### Sheets that contain sulfur: in-plane Young's modulus, mean nearest-neighbour distance and ionisation energy

This table holds calculated in-plane Young's modulus, mean nearest-neighbour distance and ionisation energy for 15 sheets that contain sulfur. The method is PBE, and the program is VASP.

| crystal | in-plane Young's modulus (N/m) | mean nearest-neighbour distance (Å) | ionisation energy (eV) |
|---|---|---|---|
| Hf3Te2SeS3 | 64.82 | 2.642 | 5.0 |
| Mo3Se2S4 | 116.56 | 2.440 | 5.7 |
| WS2 | 138.67 | 2.420 | 5.7 |
| VSeS | 83.14 | 2.386 | 5.7 |
| Mo2SeS3 | 118.67 | 2.431 | 5.7 |
| HfSeS | 72.25 | 2.596 | 5.8 |
| PtSeS | 71.82 | 2.454 | 5.9 |
| VS2 | 92.58 | 2.364 | 5.9 |
| PtS2 | 81.11 | 2.400 | 6.3 |
| ZrHf2S6 | 76.07 | 2.554 | 6.4 |
| Bi2S3 | 66.87 | 2.797 | 6.5 |
| Sn2SeS3 | 62.44 | 2.625 | 6.5 |
| GeSnS4 | 71.91 | 2.474 | 6.6 |
| Zr3SnS8 | 59.90 | 2.582 | 6.6 |
| In2S3 | 80.31 | 2.602 | 6.9 |

In-plane Young's modulus ranges from 59.90 N/m for Zr3SnS8 to 138.67 N/m for WS2. A larger mean nearest-neighbour distance tends to go with a lower in-plane Young's modulus.

Compare In2S3 with PtSeS. With 2.602 Å, In2S3 has the larger mean nearest-neighbour distance (against 2.454 Å), yet its in-plane Young's modulus of 80.31 N/m is higher than the 71.82 N/m of PtSeS. The 3 entries that contain tin average 64.75 N/m in in-plane Young's modulus, against 88.57 N/m for all other entries. Mean nearest-neighbour distance barely separates Mo3Se2S4 from PtSeS (2.440 Å, 2.454 Å). In-plane Young's modulus does: 116.56 N/m against 71.82 N/m.